**Exercise: distance to the site's neighbours and change in volume per atom across point defects in crystals that contain zinc**

Here 6 point defects in crystals that contain zinc are compared by their distance to the site's neighbours and change in volume per atom, each value calculated with revPBE as implemented in SIESTA.

```
crystal     crystal structure                                                               defect  mean distance to neighbours (Å)  change in volume (%)
Zn6SeS5                  P3m1                                                               20% Cl                             2.74                  5.86
ZnS                    P6_3mc                                                               25% Ga                             2.54                  6.66
MgZn4O5                   R3m                                                             8.33% Ga                             1.94                  0.80
Zn7Ag3                   P3m1                                                             14.3% Sn                             3.10                  9.58
Zn3CdSe2S2               P3m1                                                             16.7% Al                             2.43                  1.37
MgZnO2                 P4/mmm  Cu-doped, −1.5% biaxial strain in the (001) plane, cell of 32 atoms                             2.15                  0.53
```

The distance to the site's neighbours ranges from 1.94 Å for MgZn4O5 with 8.33% Ga up to 3.10 Å for Zn7Ag3 with 14.3% Sn. If the rows are compared pairwise, the one with the larger change in volume per atom usually also has the larger distance to the site's neighbours. Compare ZnS with 25% Ga with Zn6SeS5 with 20% Cl. With 6.66 % against 5.86 %, ZnS with 25% Ga has the larger change in volume per atom, and still its distance to the site's neighbours is smaller: 2.54 Å against 2.74 Å.